### Computed band gap and density for crystals that contain aluminium

The 9 crystals that contain aluminium in the table were treated with PBE+D3 in SIESTA, and their band gap and density are given as calculated.

```
crystal       structure  band gap (eV)  density (g/cm³)
NaAlO2             R-3m           5.00            3.580
La2AlGaO6          C2/m           3.86            6.770
Mg3Al2O6            R3m           3.51            3.134
AlCuO2         P6_3/mmc           1.89            5.056
AlGaIn2N4            Pm           0.82            5.891
AlGaSbAs           P3m1           0.28            4.581
AlGa3Sb4          P-43m           0.22            5.041
Al2In3Sb3As2        R3m           0.00            4.924
Al2GaIn2Sb5         R3m           0.00            4.945
```

Knowing the density of a crystal in this set says little about its band gap. The density ranges from 3.134 g/cm³ for Mg3Al2O6 to 6.770 g/cm³ for La2AlGaO6. Crystals that contain gallium, 5 in number, average 5.446 g/cm³ in density, while the remainder average 4.173 g/cm³.